### Values of maximum zone-centre phonon frequency without LO shift, elastic constant C11, lattice parameter a and Young's modulus in a set of crystals of space group P-43m that contain tellurium

The table lists the maximum zone-centre phonon frequency without LO shift, elastic constant C11, lattice parameter a and Young's modulus of 14 crystals of space group P-43m that contain tellurium, calculated with PET-OMAD-S in UPET 0.3.1.

| crystal | max. phonon at Γ, no LO shift (cm⁻¹) | C11 (GPa) | a (Å) | Young's modulus (GPa) |
|---|---|---|---|---|
| Na3VTe4 | 312.3 | 13.50 | 7.501 | 4 |
| Li3VTe4 | 370.6 | 16.61 | 6.517 | 5 |
| Na2Ca3Te4 | 225.6 | 26.04 | 7.149 | 13 |
| Na2Cd3Te4 | 226.7 | 39.60 | 6.712 | 21 |
| Li3GaPbTe4 | 318.5 | 42.47 | 6.513 | 20 |
| Na2Zn3Te4 | 272.6 | 45.84 | 6.433 | 20 |
| SrLi3GaTe4 | 367.8 | 46.32 | 6.520 | 17 |
| CaLi3GaTe4 | 390.8 | 53.58 | 6.403 | 41 |
| Hg4TeSe3 | 161.3 | 57.13 | 6.233 | 37 |
| Cd4TeSe3 | 176.6 | 58.34 | 6.187 | 39 |
| NbCu3Te4 | 256.1 | 60.05 | 5.872 | 46 |
| Cu3SbTe4 | 166.3 | 62.40 | 5.774 | 38 |
| Zn4Te3Se | 190.3 | 71.78 | 5.967 | 62 |
| Zn4TeSe3 | 202.9 | 80.38 | 5.748 | 70 |

- Values of Young's modulus range from 4 GPa for Na3VTe4 to 70 GPa for Zn4TeSe3.
- Across the table, a higher Young's modulus and a higher elastic constant C11 generally occur together.
- Na2Cd3Te4 runs against this trend: its Young's modulus is higher than that of SrLi3GaTe4 (21 GPa against 17 GPa), yet its elastic constant C11 is lower (39.60 GPa against 46.32 GPa).
- The comparison of CaLi3GaTe4 with Cu3SbTe4 also runs against the tendency. CaLi3GaTe4 has a higher Young's modulus, 41 GPa compared with 38 GPa, while its elastic constant C11, 53.58 GPa, is lower than that of Cu3SbTe4, 62.40 GPa.
- Replacing one element by the next member down its group lowers the Young's modulus each time (Zn4TeSe3 70 GPa, Cd4TeSe3 39 GPa, Hg4TeSe3 37 GPa).
- Grouping the crystals by whether they contain selenium gives a mean Young's modulus of 52 GPa for the 4 that do and 22 GPa for the others.